This table covers density of states near the Fermi level and work function for 20 films with (010) faces. The numbers come from calculations. They were run in GPAW 26.7.0 with PBEsol. A separate method was used for the structures. They were relaxed with PBE first.

| crystal | crystal structure | film | DOS within 0.2 eV of the Fermi level (states/eV per atom) | work function (eV) |
|---|---|---|---|---|
| PtSi(010) | Pnma | 9.1 Å | 0.4 | 5.01 |
| PtIrGe2(010) | Pmc2_1 | 12.5 Å | 0.2 | 4.93 |
| Pd2W10Si15Ge3(010) | – | 12 Å, Pd at the surface | 0.5 | 4.76 |
| Pd2SiGe(010) | Pmn2_1 | 11.6 Å | 0.5 | 4.75 |
| TaMo(010) | Cmmm | 14.0 Å | 0.8 | 4.74 |
| PdPtGe2(010) | Pmn2_1 | 11.6 Å | 0.4 | 4.68 |
| TiSi2(010) | – | 10 Å, Si at the surface | 0.5 | 4.67 |
| PdSi(010) | Pnma | 3.5 Å | 0.5 | 4.66 |
| TaNbMo2(010) | – | 9 Å, Nb at the surface | 0.8 | 4.62 |
| VMoGe4(010) | P2_1/m | 6.9 Å | 0.7 | 4.61 |
| TiTaMo2(010) | – | 9 Å, Ti at the surface | 1.2 | 4.52 |
| ZnAuGe2(010) | Pmn2_1 | 13.0 Å | 0.3 | 4.37 |
| In2Ir(010) | Fddd | 10.0 Å | 0.6 | 4.36 |
| TiAl2(010) | Cmmm | 12.2 Å | 0.5 | 4.28 |
| TaAl(010) | Cmmm | 6.3 Å | 0.6 | 4.15 |
| ZrSiGe(010) | Fdd2 | 4.6 Å | 0.7 | 3.92 |
| Al3Ni(010) | Pnma | 11.1 Å | 0.4 | 3.88 |
| ZrPtGe2(010) | Pmn2_1 | 12.5 Å | 0.5 | 3.86 |
| HfTa2V2C5(010) | Imm2 | 4.4 Å | 0.4 | 3.62 |
| Zr3TiN2(010) | Amm2 | 7.7 Å | 0.9 | 3.40 |

Compare the density of states near the Fermi level with the work function. No clear pattern appears. The top value of the work function belongs to PtSi(010): 5.01 eV. The bottom value belongs to Zr3TiN2(010): 3.40 eV. The mean work function is 3.73 eV for the 3 crystals that contain zirconium. It is 4.51 eV for the remaining ones.